This data set lists the transverse speed of sound, density, elastic constant C33 and lattice parameter a of 17 crystals of space group R32, all calculated with PBEsol in VASP 6.6.1.

| crystal | transverse speed of sound (km/s) | density (g/cm³) | C33 (GPa) | a (Å) |
|---|---|---|---|---|
| MgSiO3 | 5.8 | 3.82 | 458 | 4.86 |
| ScGaO3 | 4.1 | 5.06 | 287 | 5.15 |
| ZnSnO3 | 2.9 | 6.74 | 247 | 5.28 |
| YAlO3 | 4.0 | 4.81 | 230 | 5.33 |
| NaLiTa2O6 | 3.4 | 7.17 | 272 | 5.36 |
| YGaO3 | 3.3 | 5.72 | 216 | 5.40 |
| CdSnO3 | 2.6 | 7.15 | 201 | 5.58 |
| ZrCdO3 | 2.6 | 6.32 | 196 | 5.58 |
| YInO3 | 3.1 | 6.14 | 194 | 5.61 |
| Ni3S2 | 3.2 | 6.20 | 239 | 5.64 |
| LuYO3 | 3.0 | 7.46 | 190 | 5.69 |
| Ni3Se2 | 2.6 | 7.63 | 204 | 5.94 |
| GaInS3 | 2.4 | 4.68 | 131 | 6.36 |
| Ti3W5 | 1.9 | 13.91 | 277 | 7.06 |
| Nb3Al2W3 | 2.9 | 11.44 | 319 | 7.14 |
| Ta3Al2W3 | 2.6 | 14.80 | 342 | 7.15 |
| Nb3W5 | 2.3 | 14.98 | 327 | 7.22 |

The lattice parameter a and the transverse speed of sound tend to run in opposite directions here: a larger lattice parameter a usually comes with a lower transverse speed of sound. Compare Ni3S2 with ZnSnO3. Although Ni3S2 has the larger lattice parameter a (5.64 Å, against 5.28 Å for ZnSnO3), its transverse speed of sound of 3.2 km/s is higher than the 2.9 km/s of ZnSnO3. The transverse speed of sound ranges from 1.9 km/s for Ti3W5 to 5.8 km/s for MgSiO3.